This table holds calculated transverse speed of sound, volume per atom and longitudinal speed of sound for 15 crystals of space group Pmmn. The calculations used PET-OMAD-S and were run in UPET.

\begin{tabular}{lrrr}
\hline
crystal & transverse speed of sound (km/s) & volume per atom (Å³) & longitudinal speed of sound (km/s) \\
\hline
ZrTiC2 & 5.1 & 11.3 & 8.6 \\
YScN2 & 5.1 & 12.7 & 8.2 \\
RuC2 & 4.5 & 9.6 & 8.0 \\
WMoSi4 & 4.5 & 13.3 & 7.2 \\
Nb2O5 & 3.3 & 13.9 & 7.0 \\
ScInN2 & 4.0 & 11.8 & 7.0 \\
HfTiN2 & 3.9 & 10.4 & 6.8 \\
AlNi & 3.2 & 11.9 & 6.3 \\
MgCdO2 & 3.3 & 11.3 & 6.1 \\
AlCu & 3.0 & 13.2 & 5.7 \\
Al4CuIr & 2.5 & 16.3 & 5.0 \\
V2O5 & 2.8 & 12.8 & 5.0 \\
AlAg & 2.6 & 16.1 & 4.8 \\
CuIr & 2.5 & 13.0 & 4.8 \\
Ag2PdSn & 1.7 & 17.1 & 3.9 \\
\hline
\end{tabular}

Of the crystals in the table, ZrTiC2 has the highest longitudinal speed of sound, at 8.6 km/s, and Ag2PdSn has the lowest longitudinal speed of sound, at 3.9 km/s. Where the transverse speed of sound is higher, the longitudinal speed of sound is mostly higher too. HfTiN2 does not follow this: its transverse speed of sound is higher than that of Nb2O5 (3.9 km/s against 3.3 km/s), yet its longitudinal speed of sound is lower (6.8 km/s against 7.0 km/s). I split the table into the 3 crystals that contain copper and the others. The mean longitudinal speed of sound is 5.2 km/s in the first group and 6.6 km/s in the second.